Silver interstitials: maximum shift of a host atom and defect formation energy

This section reports maximum shift of a host atom and defect formation energy of 6 silver interstitials, computed with MACE-MPA-0 in MACE.

| crystal | crystal structure | defect | max. shift of a host atom (Å) | defect formation energy (eV) |
|---|---|---|---|---|
| KAgMo2C2 | P-6m2 | Ag interstitial, cell of 25 atoms | 0.92 | 1.986 |
| Ag5PS4Cl2 | Amm2 | Ag interstitial, cell of 37 atoms | 0.25 | 0.457 |
| Al5Ag2 | R-3m | Ag interstitial, cell of 29 atoms | 0.57 | 2.635 |
| SiC | P6_3mc | Ag interstitial, cell of 73 atoms | 0.19 | 8.919 |
| Ag3IBr2 | P-3m1 | Ag interstitial, cell of 25 atoms | 0.35 | 0.879 |
| Mg2In3Ag3 | P-6m2 | Ag interstitial, cell of 25 atoms | 1.64 | 0.982 |

At the upper end of the maximum shift of a host atom range is the Ag interstitial in Mg2In3Ag3 with 1.64 Å. At the lower end is the Ag interstitial in SiC with 0.19 Å. The maximum shift of a host atom and the defect formation energy show no consistent trend with respect to each other here. The defects are neutral. Their energies refer to atoms exchanged with the pure elements.